Calculation of mean nearest-neighbour distance and density for crystals of space group P4_2/mnm

Listed below are the mean nearest-neighbour distance and density of 13 crystals of space group P4_2/mnm. All values were calculated at the PBEsol level, with VASP used throughout.

| crystal | mean nearest-neighbour distance (Å) | density (g/cm³) |
|---|---|---|
| Ta | 2.70 | 16.63 |
| Ta2Al | 2.64 | 12.88 |
| Ta2PtO6 | 2.00 | 10.13 |
| Ga3Os | 2.45 | 9.39 |
| LuNi4P2 | 2.33 | 9.15 |
| Ta2FeO6 | 1.99 | 8.28 |
| HgS | 2.50 | 7.19 |
| Ga3Fe | 2.35 | 7.15 |
| V2MoSe6 | 2.38 | 6.17 |
| Mn2TeO6 | 1.93 | 5.86 |
| CuO | 1.90 | 5.66 |
| MnO2 | 1.87 | 5.33 |
| Be | 2.15 | 1.88 |

A tendency is observed for the mean nearest-neighbour distance to be larger where the density is higher. Ta2PtO6 goes against this: its density is higher than that of HgS (10.13 g/cm³ against 7.19 g/cm³), yet its mean nearest-neighbour distance is smaller (2.00 Å against 2.50 Å).

Among the crystals listed, the density is highest for Ta, at 16.63 g/cm³, and lowest for Be, at 1.88 g/cm³. When the crystals are divided according to whether they contain tantalum, mean densities of 11.98 g/cm³ (for the 4 that do) and 6.42 g/cm³ (for the others) are found.